Let's look at 10 crystals of space group R-3m. We use the unnamed code with r2SCAN+D3(BJ)-ATM to calculate their density and minimum direct gap, and the table sums them up.

\begin{tabular}{lrr}
\hline
crystal & density (g/cm³) & minimum direct gap (eV) \\
\hline
AlGaAu2O4 & 10.011 & 2.168 \\
CuAg3O2 & 7.086 & 0.339 \\
AlGaAg2O4 & 6.851 & 2.749 \\
GaCuO2 & 6.340 & 2.227 \\
Ga4C3 & 6.111 & 1.523 \\
AlGaCu2O4 & 5.790 & 2.685 \\
MgZnO2 & 5.356 & 3.026 \\
CuScO2 & 4.625 & 2.461 \\
BP & 2.988 & 2.761 \\
MgCl2 & 2.366 & 6.452 \\
\hline
\end{tabular}

When the density goes up, the minimum direct gap mostly goes down. Compare AlGaAg2O4 with Ga4C3. With 6.851 g/cm³ against 6.111 g/cm³, AlGaAg2O4 has the higher density, yet its minimum direct gap of 2.749 eV comes out larger than the 1.523 eV we find for Ga4C3. We get a mean minimum direct gap of 2.236 eV for the 7 crystals that contain oxygen and 3.579 eV for all the others.